For 14 crystals of 5 elements, the volume per atom and effective electron mass have been calculated with PBEsol, using VASP. The results are collected in the table below.

```
crystal               volume per atom (Å³)  electron mass (mₑ)
Na2Ga2SiGe3O12 (P1)                   11.3                0.35
CsKNaAlH6 (F-43m)                     14.1                0.38
Mg3Sc2Al3InO12 (Cm)                   10.9                0.40
RbKInAgCl6 (F-43m)                    27.2                0.26
AlIn3B2Sb3P3 (P31m)                   23.2                0.18
Ba2SrAl3Si3H3 (R3)                    19.7                0.27
AlGaIn2As3P (Cm)                      24.7                0.04
KBaHfNbO6 (F-43m)                     13.5                0.49
ZrHfSnPb3O9 (P3m1)                    14.1                0.35
LaLuScAlO6 (R3)                       12.6                0.67
Al2GaIn3As3P3 (Cm)                    24.1                0.07
Cs2CdPbBr3Cl3 (Pmmm)                  34.3                0.33
LuScAlInO6 (R3)                       11.5                0.42
Cs2AsPH4O8 (Pm)                       15.0                0.61
```

Of the crystals in the table, Cs2CdPbBr3Cl3 has the largest volume per atom, at 34.3 Å³, and Mg3Sc2Al3InO12 the smallest, at 10.9 Å³. Crystals with a larger effective electron mass tend to have a smaller volume per atom, although the relation is not strict. Cs2AsPH4O8 and Na2Ga2SiGe3O12 form an exception: the larger effective electron mass belongs to Cs2AsPH4O8 (0.61 mₑ, compared with 0.35 mₑ), whereas its volume per atom (15.0 Å³) is larger than that of Na2Ga2SiGe3O12 (11.3 Å³). For the 7 entries that contain oxygen, the mean volume per atom amounts to 12.7 Å³, as against 23.9 Å³ for the remainder.